# Computed minimum direct gaps for a set of crystals that contain lanthanum

Calculations with HSE06@PBE in GPAW 26.7.0 provided the minimum direct gaps of 7 crystals that contain lanthanum, which are presented in the following table. The crystal structures used in these calculations had previously been relaxed with r2SCAN. The mean atomic mass requires no calculation of the kind reported here, since it is fixed by the chemical formula.

```
crystal,structure,minimum direct gap (eV),mean atomic mass (u)
LaTaN2O,Fmmm,1.89,72.77
LaAlPbO4,I4mm,3.39,62.44
LaLuY2O6,Pm,5.84,58.77
NaLaO2,R-3m,5.92,48.47
NaLaZr2O6,Pmma,5.58,44.03
LaAlO3,cubic perovskite,5.34,42.78
LaYAl2O6,R3,5.98,37.78
```

The data suggest an inverse tendency: where the minimum direct gap is larger, the mean atomic mass is usually lower. One departure from the trend concerns LaLuY2O6 and LaAlO3. With 5.84 eV against 5.34 eV, LaLuY2O6 has the larger minimum direct gap, but its mean atomic mass (58.77 u) is higher than that of LaAlO3 (42.78 u). LaYAl2O6 shows the largest minimum direct gap in the set, 5.98 eV, while the smallest minimum direct gap, 1.89 eV, is found for LaTaN2O.